## Calculated maximum gap near the Fermi level and maximum atomic spin moment of point defects in crystals that contain fluorine

Below are the maximum gap near the Fermi level and maximum atomic spin moment of 13 point defects in crystals that contain fluorine. All values come from calculations with PBEsol in Quantum ESPRESSO 7.5.

| crystal | crystal structure | defect | max. gap near the Fermi level (eV) | max. spin moment of an atom (μB) |
|---|---|---|---|---|
| Li2MnF4 | Cmmm | Mn-on-Li antisite, cell of 28 atoms | 0.8 | 3.90 |
| RbVF3 | cubic perovskite | Sn-doped, cell of 40 atoms | 1.0 | 2.20 |
| MnF2 | P4_2/mnm | Cu-doped, cell of 24 atoms | 1.7 | 4.10 |
| CsRbMnF6 | F-43m | Ga-doped, cell of 36 atoms | 2.3 | 2.14 |
| LiF | rock salt | Pd-doped, cell of 54 atoms | 2.8 | 0.75 |
| ZnF2 | P4_2/mnm | F interstitial, cell of 25 atoms | 3.0 | 0.43 |
| AlTlF4 | I4/mcm | F vacancy (2-fold site), cell of 23 atoms | 3.1 | 0.02 |
| SrCdF4 | R-3m | O-doped, cell of 24 atoms | 3.3 | 0.76 |
| MgF2 | P4_2/mnm | O-doped, −1% biaxial strain in the (001) plane, cell of 24 atoms | 4.9 | 0.77 |
| CaF2 | fluorite | O-doped, cell of 24 atoms | 5.9 | 0.79 |
| CsHF2 | I4/mcm | Cs vacancy, cell of 31 atoms | 6.8 | 0.04 |
| AlF3 | ReO3 type | 25% Zn | 7.0 | 0.15 |
| BaF2 | fluorite | Ba vacancy, cell of 23 atoms | 7.0 | 0.17 |

Crystals with a larger maximum atomic spin moment tend to have a smaller maximum gap near the Fermi level, though not without exception. The trend does not hold for O-doped CaF2 and the F interstitial in ZnF2. Although O-doped CaF2 has the larger maximum atomic spin moment, 0.79 μB compared with 0.43 μB, its maximum gap near the Fermi level of 5.9 eV is larger than that of the F interstitial in ZnF2, 3.0 eV. The largest maximum atomic spin moment belongs to Cu-doped MnF2, at 4.10 μB. The smallest maximum atomic spin moment belongs to the F vacancy in AlTlF4, at 0.02 μB. If we take only the 3 crystals that contain manganese, the mean maximum atomic spin moment is 3.38 μB. The crystals outside this group give a mean of 0.61 μB.